# Minimum direct gap and electron affinity across films with (010) faces

I ran r2SCAN calculations in the unnamed plane-wave code for 10 films with (010) faces. The table gives their minimum direct gap and electron affinity. Before these calculations, the structures were relaxed with PBEsol.

```
crystal            crystal structure              film  minimum direct gap (eV)  electron affinity (eV)
LiTa2AgTe6(010)                 C2/m             7.3 Å                    0.248                    4.87
Ag2Te(010)                    P2_1/c             6.6 Å                    0.682                    4.31
AlIn2SbP2(010)                  Imm2            10.6 Å                    0.997                    4.21
GeTe2O6(010)                  P2_1/c            13.8 Å                    2.990                    4.06
Sc2GaInN4(010)                P2_1/m             4.7 Å                    0.348                    4.04
Ge4Sn2Te3Se3(010)                 Cm            12.5 Å                    0.718                    4.02
ZnCd3HgTe5(010)                   Cm             9.1 Å                    1.707                    3.70
SiGe(010)                       C2/c  11.8 Å, H-capped                    1.187                    3.44
SbPO4(010)                    P2_1/m            18.2 Å                    4.246                    2.92
ZrTiPb2O6(010)                  Amm2            12.0 Å                    2.886                    2.84
```

For minimum direct gap, SbPO4(010) is at the top with 4.246 eV. LiTa2AgTe6(010) is at the bottom with 0.248 eV. Crystals with a larger minimum direct gap mostly have a smaller electron affinity. It is a tendency, not a strict rule. Compare GeTe2O6(010) with SiGe(010). GeTe2O6(010) has the larger minimum direct gap of the two, 2.990 eV against 1.187 eV. Its electron affinity is still larger, 4.06 eV against 3.44 eV. AlIn2SbP2(010) and Sc2GaInN4(010) also go against the tendency. With 0.997 eV against 0.348 eV, AlIn2SbP2(010) has the larger minimum direct gap. Its electron affinity of 4.21 eV is still larger than the 4.04 eV of Sc2GaInN4(010). The 3 crystals that contain oxygen have a mean minimum direct gap of 3.374 eV. The others average 0.841 eV.